Here you will find calculated values of the band gap and Young's modulus for 7 crystals of space group P-4m2 that contain phosphorus. The calculations were done with PBEsol in GPAW.

| crystal | band gap (eV) | Young's modulus (GPa) |
|---|---|---|
| In3AgP2Te2 | 0.000 | 54 |
| In3AuP2Te2 | 0.000 | 56 |
| In3CuP2Te2 | 0.000 | 66 |
| Li2Zn2SbP | 0.248 | 95 |
| Li2Zn2AsP | 0.846 | 117 |
| GaAlP2 | 1.489 | 121 |
| AlBP2 | 0.505 | 184 |

As a general tendency, the band gap is larger where the Young's modulus is higher. AlBP2 and Li2Zn2AsP go against this tendency. The Young's modulus of AlBP2 (184 GPa) is higher than that of Li2Zn2AsP (117 GPa), yet its band gap (0.505 eV) is smaller than the band gap of Li2Zn2AsP (0.846 eV).